Using Quantum ESPRESSO, we computed the band gaps of 17 crystals that contain oxygen at the r2SCAN level. The results are listed in the table. All calculations were performed on structures that had previously been relaxed with PBEsol. The mean atomic mass is determined by the composition and is therefore not an outcome of the calculations.

| crystal | structure | mean atomic mass (u) | band gap (eV) |
|---|---|---|---|
| La2O3 | P6/mmm | 65.16 | 1.8 |
| NbWO4 | Cmmm | 56.79 | 0.0 |
| Ba2ZrMoO6 | Fm-3m | 55.78 | 0.0 |
| MgZnCd2O4 | P-4m2 | 47.31 | 0.8 |
| WMoO6 | P4mm | 46.97 | 0.4 |
| SrZnO2 | Pnma | 46.25 | 2.8 |
| Sr3TiO5 | I4/mcm | 43.41 | 3.5 |
| MgZn2CdO4 | Amm2 | 41.43 | 1.1 |
| CuAgO4 | Amm2 | 39.24 | 0.0 |
| Zr3TiO8 | Pmm2 | 37.46 | 3.2 |
| ZrTiO4 | P2_1 | 33.85 | 3.1 |
| MgZnO2 | R-3m | 30.42 | 3.3 |
| ScFeO3 | P4mm | 29.76 | 1.2 |
| TiO2 | P6_3/mmc | 26.62 | 3.9 |
| TiSiO4 | C2 | 23.32 | 4.5 |
| Li8TiO6 | P6_3cm | 13.29 | 4.7 |
| Li8SiO6 | P6_3cm | 11.97 | 5.2 |

The mean band gap is 3.8 eV among the 6 crystals that contain titanium and 1.5 eV among the remaining ones. The band gap and the mean atomic mass are inversely correlated: where the band gap is larger, the mean atomic mass is usually lower. This trend is not without exceptions. La2O3 has a larger band gap than CuAgO4 (1.8 eV against 0.0 eV), yet its mean atomic mass is higher (65.16 u against 39.24 u).

It should be kept in mind that such calculations do not establish whether every one of these crystals can be synthesised, and several exist only on paper.